Density, elastic constant C12 and minimum optical phonon frequency of crystals of space group P-6m2 that contain tungsten

Take 17 crystals of space group P-6m2 that contain tungsten. Their density, elastic constant C12 and minimum optical phonon frequency were worked out with PBEsol in the unnamed plane-wave code, and that is what the table shows. The mean atomic mass isn't a result of the calculations. It follows directly from the formula.

```
crystal	density (g/cm³)	mean atomic mass (u)	C12 (GPa)	min. optical phonon at Γ (cm⁻¹)
W2SiB	13.13	101.6	257.0	149.3
W2MoC3	13.50	83.3	244.5	152.5
TaWCN	15.41	97.7	236.2	105.9
W3Mo2C5	13.03	80.3	225.7	100.8
WMo7N8	10.21	60.5	222.9	65.1
TaW2CN2	15.82	98.1	211.0	123.1
NbW2CN2	13.45	83.4	203.3	142.5
Ta3W2N5	15.65	98.1	196.4	74.4
Zr2W3N5	12.40	80.4	192.3	74.6
TiCo6W	10.99	73.2	192.3	132.3
VW2N3	13.37	76.8	182.4	106.3
V2W3N5	12.75	72.3	178.4	79.5
AlRuWC	11.11	81.0	159.5	44.5
TiAlW	9.22	86.2	117.5	-99.5
HfAlWC	11.55	100.3	96.9	58.2
ZrAlWC	8.84	78.5	94.3	63.8
TiAlWC	8.52	67.7	93.0	68.3
```

If you run down the column, W2MoC3 has the highest minimum optical phonon frequency at 152.5 cm⁻¹, and TiAlW has the lowest at −99.5 cm⁻¹. The elastic constant C12 and the minimum optical phonon frequency go the same way on the whole, in that the higher the one, the higher the other, as a rule rather than without fail. An exception is WMo7N8: its elastic constant C12 is higher than that of VW2N3 (222.9 GPa against 182.4 GPa), yet its minimum optical phonon frequency is lower (65.1 cm⁻¹ against 106.3 cm⁻¹). Another exception shows up when you put TaWCN next to NbW2CN2. The elastic constant C12 of TaWCN is higher, 236.2 GPa to 203.3 GPa, while its minimum optical phonon frequency is lower, 105.9 cm⁻¹ to 142.5 cm⁻¹. The series TiAlWC 68.3 cm⁻¹, ZrAlWC 63.8 cm⁻¹, HfAlWC 58.2 cm⁻¹ swaps a single element for the next one down its group, and the minimum optical phonon frequency goes down each time.

One thing to watch in this table is how imaginary frequencies are written. They show up as negative numbers, and any negative entry tells us the structure isn't stable in this form.